**Computed shear modulus and formation energy of crystals that contain carbon**

The following 11 crystals that contain carbon were calculated with PET-OMAD-S. The program was UPET. The table shows their shear modulus and formation energy. The mean atomic mass depends only on the formula. It is therefore not an outcome of the calculations.

| crystal | structure | shear modulus (GPa) | formation energy (eV/atom) | mean atomic mass (u) |
|---|---|---|---|---|
| GeSn4C | P3m1 | 17 | 0.495 | 93 |
| NbC | rock salt | 134 | −0.626 | 52 |
| Ta2Nb2TeC2S | Pmn2_1 | 114 | −0.332 | 91 |
| GePb2C2 | R3m | 24 | 0.879 | 102 |
| TaVC2 | P-6m2 | 148 | −0.492 | 64 |
| Ti2Ta4WC7 | Cm | 162 | −0.693 | 78 |
| TiMoCN | P3m1 | 156 | −0.646 | 42 |
| HfTaMoC3 | Imm2 | 131 | −0.557 | 82 |
| TaNbC2 | Ama2 | 119 | −0.256 | 74 |
| ScZrBC2 | Cmcm | 87 | −0.689 | 34 |
| Si4GeSn2C | Cm | 43 | 0.255 | 54 |

The shear modulus and the formation energy tend to move in opposite directions. Where the shear modulus is higher, the formation energy is mostly lower. Compare TaVC2 and ScZrBC2. The shear modulus of TaVC2 is higher, at 148 GPa against 87 GPa. Yet its formation energy is higher: −0.492 eV/atom against −0.689 eV/atom. On average, the formation energy is 0.543 eV/atom for the 3 crystals that contain germanium, and −0.536 eV/atom for the rest. At the top of the range lies GePb2C2, with a formation energy of 0.879 eV/atom. At the bottom lies Ti2Ta4WC7, with −0.693 eV/atom.